# Mean nearest-neighbour distance and density of crystals that contain oxygen: calculated values

We calculated the mean nearest-neighbour distance and density of 8 crystals that contain oxygen with rigid-ion Morse, running LAMMPS, and the values are set out in the table below. The column with the mean atomic mass did not come from the calculations but from the formulas.

```
crystal             mean nearest-neighbour distance (Å)  mean atomic mass (u)  density (g/cm³)
SiSn3O8 (P-4m2)                                   1.787                 42.68              2.8
Ca5ZnO6 (Amm2)                                    2.232                 30.15              3.2
Mg5ZnO6 (Amm2)                                    2.014                 23.57              3.5
Mg2ZrSnO6 (Fm-3m)                                 2.181                 35.45              4.4
Ti2GeSnO8 (Pmmm)                                  1.931                 34.59              5.4
Zn2SiO4 (spinel)                                  1.761                 31.83              5.6
Sr3ZrSn2O9 (P-3m1)                                2.208                 49.03              5.9
BaZnO2 (Cmcm)                                     2.161                 58.68              6.3
```

Across these crystals, the mean atomic mass did not follow the mean nearest-neighbour distance in any recognisable way. Among the crystals of the table, Ca5ZnO6 had the largest mean nearest-neighbour distance, at 2.232 Å, and Zn2SiO4 the smallest, at 1.761 Å.